The 10 crystals of three elements in the table below were calculated with r2SCAN in the unnamed code, and for each we give the basal-plane Drude plasma energy, electron–phonon coupling constant, electron mean free path at 300 K and product of resistivity and mean free path.

```
crystal            basal-plane Drude plasma energy (eV)  electron–phonon coupling λ  electron mean free path at 300 K (nm)  resistivity × mean free path (×10⁻¹⁶ Ω m²)
CaCuO2 (P4/mmm)                                   5.319                        0.11                                  31.04                                        18.5
TaWMo (I4mm)                                      7.000                        0.17                                  26.11                                         9.9
Al3Ni2Ru (P4/mmm)                                 5.900                        0.22                                  17.16                                        11.7
AlGaNi2 (P4/mmm)                                  7.426                        0.35                                  13.56                                         7.3
Al3NiRu2 (P4/mmm)                                 5.969                        0.26                                  11.84                                        10.0
TaNbMo (I4mm)                                     7.493                        0.54                                   6.91                                         6.8
Sc3Sb2S (P-3m1)                                   3.643                        0.31                                   6.42                                        25.5
LaAlGa (P-6m2)                                    3.976                        0.53                                   4.67                                        18.1
TiTa2Mo3 (P4/mmm)                                 7.585                        0.76                                   4.65                                         5.6
Zr2TiAl (P4/mmm)                                  4.863                        1.03                                   1.98                                         9.4
```

Of all the entries, Sc3Sb2S reaches the largest product of resistivity and mean free path (25.5 ×10⁻¹⁶ Ω m²), while TiTa2Mo3 has the smallest product of resistivity and mean free path (5.6 ×10⁻¹⁶ Ω m²). Crystals with a larger product of resistivity and mean free path tend to have a lower basal-plane Drude plasma energy, though not necessarily without exceptions. The trend does not hold for Al3Ni2Ru and Zr2TiAl. Although the product of resistivity and mean free path of Al3Ni2Ru is larger (11.7 ×10⁻¹⁶ Ω m² versus 9.4 ×10⁻¹⁶ Ω m²), its basal-plane Drude plasma energy (5.900 eV) is higher than that of Zr2TiAl (4.863 eV). Of the crystals listed, 3 contain molybdenum. Their product of resistivity and mean free path averages 7.4 ×10⁻¹⁶ Ω m², against 14.4 ×10⁻¹⁶ Ω m² for the remaining ones.